All Debye temperature and maximum zone-centre phonon frequency without LO shift values for the 9 crystals that contain tin below were calculated in VASP 6.6.1 at the PBEsol level.

```
crystal	elastic Debye temperature (K)	max. phonon at Γ, no LO shift (cm⁻¹)
Si2SnC3 (P6_3mc)	754.6	909.03
SiSn3O8 (Immm)	560.8	797.31
MgSnO3 (cubic perovskite)	547.6	783.09
Li8SnO6 (P6_3cm)	582.0	698.54
Si7Sn (I-42m)	501.1	499.26
Si5Sn2Pb (Cmm2)	299.5	415.53
SnPb4Se3S2 (R-3m)	223.8	220.86
SnPb4Se2S3 (I4/mmm)	223.8	218.97
SnAs (rock salt)	265.6	96.92
```

The maximum zone-centre phonon frequency without LO shift and the Debye temperature tend to rise together: where the maximum zone-centre phonon frequency without LO shift is higher, the Debye temperature is mostly higher too. SnPb4Se3S2 and SnAs go against this: SnPb4Se3S2 has the higher maximum zone-centre phonon frequency without LO shift of the two (220.86 cm⁻¹ against 96.92 cm⁻¹), yet its Debye temperature is lower (223.8 K against 265.6 K). Of all the crystals in the table, Si2SnC3 shows the highest maximum zone-centre phonon frequency without LO shift (909.03 cm⁻¹) and SnAs the lowest (96.92 cm⁻¹).